For 6 crystals that contain oxygen, the transverse speed of sound, band gap and elastic constant C44 given here were calculated with PBEsol, using VASP.

```
crystal	structure	transverse speed of sound (km/s)	band gap (eV)	C44 (GPa)
BaWO4	I4_1/a	1.975	4.6	27
LuBi2BrO4	P4/mmm	2.178	1.2	30
WO3	P4/nmm	3.806	0.5	61
LaCuO3	cubic perovskite	3.509	0.0	81
Ba2FeTeO6	Fm-3m	3.320	0.0	92
RbAsO3	cubic perovskite	4.409	0.0	131
```

Crystals with a larger band gap tend, on the whole, to have a lower elastic constant C44.